Films that contain zinc: minimum direct gap and electron affinity

The table lists the minimum direct gap and electron affinity of 8 films that contain zinc. We calculate all values with PBE+D3(BJ) in GPAW 26.7.0. For the geometry, we rely on a prior relaxation with PBE.

```json
[
  {"crystal": "ZnBeTeS(11-20)", "crystal structure": "R3m", "film": "3.9 Å", "minimum direct gap (eV)": 3.40, "electron affinity (eV)": 2.6},
  {"crystal": "MgZn2SeS2(100)", "crystal structure": "I-4m2", "film": "4.0 Å", "minimum direct gap (eV)": 2.87, "electron affinity (eV)": 3.1},
  {"crystal": "ZnBe3O4(010)", "crystal structure": "Amm2", "film": "17.0 Å", "minimum direct gap (eV)": 2.65, "electron affinity (eV)": 4.0},
  {"crystal": "ZnTe(110)", "crystal structure": "zinc blende", "film": "4.4 Å", "minimum direct gap (eV)": 2.35, "electron affinity (eV)": 3.1},
  {"crystal": "ZnS(10-10)", "crystal structure": "–", "film": "13 Å, S at the surface", "minimum direct gap (eV)": 2.17, "electron affinity (eV)": 3.8},
  {"crystal": "LiZnP(110)", "crystal structure": "half-Heusler", "film": "14.2 Å", "minimum direct gap (eV)": 1.34, "electron affinity (eV)": 3.0},
  {"crystal": "ZnSiN2(11-20)", "crystal structure": "R3m", "film": "9.3 Å", "minimum direct gap (eV)": 1.15, "electron affinity (eV)": 4.3},
  {"crystal": "ZnCdO2(11-20)", "crystal structure": "R3m", "film": "6.9 Å", "minimum direct gap (eV)": 0.93, "electron affinity (eV)": 4.8}
]
```

The minimum direct gap and the electron affinity mostly move in opposite directions: a larger minimum direct gap usually comes with a smaller electron affinity. ZnBe3O4(010) does not follow this trend. Its minimum direct gap is larger than that of LiZnP(110) (2.65 eV against 1.34 eV), but its electron affinity is larger (4.0 eV against 3.0 eV). If we split the table, the 3 crystals that contain sulfur reach a mean minimum direct gap of 2.81 eV, and the rest reach 1.68 eV. ZnBeTeS(11-20) has the largest minimum direct gap in the table (3.40 eV), and ZnCdO2(11-20) has the smallest minimum direct gap (0.93 eV).